## Band gaps of crystals that contain phosphorus

I ran HSE06+D3(BJ) calculations in VASP 6.6.1 for 6 crystals that contain phosphorus, and the table collects their band gaps. Structure relaxation was done earlier with PBE, and I kept those structures here. The mean atomic mass column comes from the chemical formula alone.

```
crystal      structure  band gap (eV)  mean atomic mass (u)
AlIn3P4           Amm2           1.78                    62
GaIn2AsP2         P3m1           1.00                    73
InP        zinc blende           1.22                    73
Ga4Sb2AsP           Pm           0.63                    79
Al2GaAsP2         P3m1           1.90                    43
HgSiPN            P3m1           0.89                    68
```

Band gap ranges from 0.63 eV for Ga4Sb2AsP up to 1.90 eV for Al2GaAsP2. Crystals with a higher mean atomic mass mostly have a smaller band gap, though not in every case. One exception is InP: its mean atomic mass is higher than that of HgSiPN (73 u against 68 u), yet its band gap is larger (1.22 eV against 0.89 eV).